Calculations with SevenNet-l3i5+D3(BJ) in SevenNet were carried out for 11 point defects in crystals that contain selenium, and the resulting maximum shift of a host atom and defect formation energy are tabulated below.

```
crystal      crystal structure                                                                       defect  max. shift of a host atom (Å)  defect formation energy (eV)
Al4Se3S                   P3m1                                   Al vacancy (site 3 of 4), cell of 31 atoms                          1.169                         2.343
Se                      P3_121  Se interstitial, −0.8% biaxial strain in the (0001) plane, cell of 28 atoms                          1.121                         1.218
ZrSnSe4                  P-3m1                                                 Sn vacancy, cell of 23 atoms                          1.050                         2.684
Cd3SeS2                   P3m1                                                 Se vacancy, cell of 23 atoms                          0.630                         2.733
Zn6Te3Se2S                  Pm                                   Zn vacancy (site 3 of 6), cell of 23 atoms                          0.346                         1.729
Al4CdP4Se                  R3m                                            Al interstitial, cell of 41 atoms                          0.268                         2.017
SiSe2                     Ibam                                                 Se vacancy, cell of 47 atoms                          0.262                         1.657
GaInSeS                      –                                           S vacancy, sheet, cell of 35 atoms                          0.243                         1.634
SnSeS                     P3m1                                          Sn-on-Se antisite, cell of 27 atoms                          0.202                         0.787
BiSbTe2Se                   P1                            Bi-on-Se antisite (3-fold site), cell of 30 atoms                          0.168                         0.772
Cd4Hg2Se3S3               P3m1                                            Li interstitial, cell of 37 atoms                          0.159                        -1.382
```

A tendency can be seen in the table: where the maximum shift of a host atom is larger, the defect formation energy is usually higher too. Exceptions do occur. For the Se interstitial in Se, a maximum shift of a host atom of 1.121 Å is found together with a defect formation energy of 1.218 eV, and for the Al interstitial in Al4CdP4Se, a maximum shift of a host atom of 0.268 Å together with a defect formation energy of 2.017 eV. Thus the Se interstitial in Se has the larger maximum shift of a host atom, but its defect formation energy is lower. At one end of the range lies the Se vacancy in Cd3SeS2, whose defect formation energy of 2.733 eV is the highest in the table. At the other end lies the Li interstitial in Cd4Hg2Se3S3, with -1.382 eV.